For 14 crystals that contain carbon, Fermi velocities were calculated with LAK using VASP. The results are listed below. The calculations used structures previously relaxed with r2SCAN. The mean atomic mass needs no calculation. It is fixed by the formula.

\begin{tabular}{lrrr}
\hline
crystal & structure & mean Fermi velocity (×10⁵ m/s) & mean atomic mass (u) \\
\hline
Hf2AlC & Imm2 & 3.08 & 98.99 \\
NbVSiC & R3m & 3.54 & 45.99 \\
TaWSiC & R3m & 4.46 & 101.22 \\
NbSiC2 & R3m & 3.42 & 36.25 \\
ZrWSiC & R3m & 3.31 & 78.79 \\
TaSiC2 & R3m & 3.83 & 58.26 \\
MoC & Cmcm & 6.26 & 53.98 \\
TaNbSiC & R3m & 5.14 & 78.49 \\
TiTaC & R3m & 3.90 & 80.28 \\
TiNbSiC & R3m & 4.27 & 45.22 \\
HfWSiC & R3m & 3.82 & 100.61 \\
VWC2 & R3m & 4.13 & 64.70 \\
Ta2C & CdI2 type & 5.60 & 124.64 \\
TaC & P6\_3/mmc & 6.71 & 96.48 \\
\hline
\end{tabular}

Fermi velocity is highest for TaC (6.71 ×10⁵ m/s) and lowest for Hf2AlC (3.08 ×10⁵ m/s). Mean atomic mass does not follow Fermi velocity in any clear way across this table. The Fermi velocity of TaSiC2 is 3.83 ×10⁵ m/s, close to 3.82 ×10⁵ m/s for HfWSiC. Their mean atomic mass values, 58.26 u and 100.61 u, are clearly apart.